# Crystals of space group P4/mmm, calculated Fermi velocity and density of states near the Fermi level

The table lists Fermi velocity and density of states near the Fermi level for 9 crystals of space group P4/mmm, calculated with BLYP in SIESTA 5.4.2. Atomic positions and cells were first relaxed with PBEsol. The atomic mass column is taken from the chemical formula alone.

```
crystal  mean atomic mass (u)  mean Fermi velocity (×10⁵ m/s)  DOS within 0.2 eV of the Fermi level (states/eV per atom)
TiCu2Au                    93                            2.66                                                       0.76
ZrTiN2                     42                            7.32                                                       0.41
V2MnFe                     53                            2.61                                                       0.94
TaCu2Rh                   103                            2.89                                                       1.06
TaCo2Rh                   100                            3.23                                                       0.83
NbAlRu2                    81                            5.30                                                       0.20
Al2CuRu                    55                            6.78                                                       0.29
Mn2CoNi                    57                            2.55                                                       0.85
TiAlRu2                    69                            4.41                                                       0.57
```

- The density of states near the Fermi level and the Fermi velocity tend to move in opposite directions: a higher density of states near the Fermi level mostly comes with a lower Fermi velocity.
- Compare ZrTiN2 and NbAlRu2: the density of states near the Fermi level is higher for ZrTiN2 (0.41 states/eV per atom, against 0.20 states/eV per atom), but the Fermi velocity is higher (7.32 ×10⁵ m/s, against 5.30 ×10⁵ m/s).
- The tendency also fails for TaCu2Rh and Mn2CoNi. With 1.06 states/eV per atom against 0.85 states/eV per atom, TaCu2Rh has the higher density of states near the Fermi level, while its Fermi velocity is higher: 2.89 ×10⁵ m/s against 2.55 ×10⁵ m/s.
- Among the 3 crystals that contain ruthenium, the mean density of states near the Fermi level is 0.35 states/eV per atom. Among the others it is 0.81 states/eV per atom.
- Of all crystals here, TaCu2Rh has the highest density of states near the Fermi level and NbAlRu2 the lowest.